# Worked example: band gap and mean nearest-neighbour distance of crystals of space group R3m

The table below lists the band gap and mean nearest-neighbour distance of 9 crystals of space group R3m. All values were calculated with rSCAN in VASP 6.6.1.

```
crystal      band gap (eV)  mean nearest-neighbour distance (Å)
TiSiC2                1.53                               1.9273
Ti2SiN                0.00                               2.2215
CdSiN2                0.00                               1.8270
Ti2AlN                0.00                               2.2599
HfSiC2                1.58                               1.9627
ZrSiC2                1.27                               1.9706
Al2AsP                1.71                               2.3909
AlInAs2               1.02                               2.4995
Ti3Ta2Nb2N7           0.00                               2.1482
```

No clear relation between band gap and mean nearest-neighbour distance can be seen in this table. The 4 crystals that contain nitrogen have a mean band gap of 0.00 eV. For the others, a mean of 1.42 eV is found.